# A table of calculated distance to the site's neighbours and maximum gap near the Fermi level for sodium-doped crystals

The table lists the distance to the site's neighbours and maximum gap near the Fermi level of 11 sodium-doped crystals, calculated with r2SCAN+D3(BJ) in the unnamed plane-wave code.

```json
[
  {"crystal": "MgGeO3", "crystal structure": "R-3", "defect": "Na-doped, cell of 40 atoms", "mean distance to neighbours (Å)": 2.21, "max. gap near the Fermi level (eV)": 4.8},
  {"crystal": "Mg2PN3", "crystal structure": "Cmc2_1", "defect": "Na-doped, cell of 48 atoms", "mean distance to neighbours (Å)": 2.26, "max. gap near the Fermi level (eV)": 4.3},
  {"crystal": "LiTaO3", "crystal structure": "R3c", "defect": "Na-doped, cell of 40 atoms", "mean distance to neighbours (Å)": 2.29, "max. gap near the Fermi level (eV)": 4.3},
  {"crystal": "ZnS", "crystal structure": "wurtzite", "defect": "Na-doped, cell of 36 atoms", "mean distance to neighbours (Å)": 2.55, "max. gap near the Fermi level (eV)": 2.8},
  {"crystal": "SrCaTi2O6", "crystal structure": "I-42m", "defect": "Na-doped, cell of 40 atoms", "mean distance to neighbours (Å)": 2.75, "max. gap near the Fermi level (eV)": 2.7},
  {"crystal": "Ca2Nb2O7", "crystal structure": "Fd-3m", "defect": "Na-doped, cell of 44 atoms", "mean distance to neighbours (Å)": 2.34, "max. gap near the Fermi level (eV)": 2.1},
  {"crystal": "ZnTe", "crystal structure": "wurtzite", "defect": "Na-doped, cell of 36 atoms", "mean distance to neighbours (Å)": 2.86, "max. gap near the Fermi level (eV)": 1.8},
  {"crystal": "Ta2O5", "crystal structure": "Cmmm", "defect": "Na-doped, cell of 28 atoms", "mean distance to neighbours (Å)": 2.30, "max. gap near the Fermi level (eV)": 1.5},
  {"crystal": "SnSe2", "crystal structure": "CdI2 type", "defect": "Na-doped, cell of 27 atoms", "mean distance to neighbours (Å)": 2.90, "max. gap near the Fermi level (eV)": 0.7},
  {"crystal": "VAg3Te4", "crystal structure": "P-43m", "defect": "Na-doped, cell of 32 atoms", "mean distance to neighbours (Å)": 2.90, "max. gap near the Fermi level (eV)": 0.5},
  {"crystal": "InSe", "crystal structure": "P6_3/mmc", "defect": "Na-doped, cell of 32 atoms", "mean distance to neighbours (Å)": 3.06, "max. gap near the Fermi level (eV)": 0.4}
]
```

The distance to the site's neighbours tended to fall as the maximum gap near the Fermi level rose. Against this tendency, the maximum gap near the Fermi level of Na-doped SrCaTi2O6 (2.7 eV) exceeded that of Na-doped Ta2O5 (1.5 eV), while the distance to the site's neighbours of Na-doped SrCaTi2O6, at 2.75 Å, was larger than that of Na-doped Ta2O5, at 2.30 Å. The maximum gap near the Fermi level ranged from 0.4 eV for Na-doped InSe to 4.8 eV for Na-doped MgGeO3.